**Surface energy and mean nearest-neighbour distance of films with (0001) faces**

Calculations with SevenNet-l3i5 in SevenNet 0.13.0 supply the surface energy and mean nearest-neighbour distance of 17 films with (0001) faces, which the following table sets side by side.

| crystal | crystal structure | film | surface energy (J/m²) | mean nearest-neighbour distance (Å) |
|---|---|---|---|---|
| TiZnO3(0001) | R-3 | 4.7 Å | 0.478 | 1.914 |
| Ti2O3(0001) | R-3c | 4.7 Å | 1.070 | 1.920 |
| InCu3O2(0001) | R-3m | 16.2 Å | 0.176 | 1.929 |
| GaInO3(0001) | R-3 | 14.3 Å | 0.980 | 2.009 |
| Sc2O3(0001) | R-3c | 9.4 Å | 1.307 | 2.038 |
| MgSnO3(0001) | R-3 | 18.8 Å | 0.842 | 2.040 |
| NiSi2(0001) | CdI2 type | 21.2 Å | 1.153 | 2.388 |
| Ta2Co9Mo(0001) | R-3m | 12.3 Å | 2.163 | 2.485 |
| V2Mn(0001) | CdI2 type | 13.0 Å | 2.956 | 2.490 |
| Ni3Sn(0001) | P6_3/mmc | 4.3 Å | 1.212 | 2.544 |
| TaSi2(0001) | P6_222 | 6.6 Å | 1.730 | 2.615 |
| GaRu3(0001) | P6_3/mmc | 6.5 Å | 1.971 | 2.659 |
| In3Pd2(0001) | P-3m1 | 16.9 Å | 0.594 | 2.776 |
| Mg3Ag(0001) | P6_3/mmc | 12.2 Å | 0.511 | 2.979 |
| Te(0001) | P3_121 | 6.0 Å | 0.232 | 3.062 |
| Na3Bi(0001) | P6_3/mmc | 19.3 Å | 0.203 | 3.184 |
| Nd(0001) | P6_3/mmc | 5.9 Å | 0.389 | 3.551 |

In these crystals, the surface energy does not follow the mean nearest-neighbour distance in any clear way. No crystal here has a surface energy above that of V2Mn(0001), 2.956 J/m², and none falls below that of InCu3O2(0001), 0.176 J/m².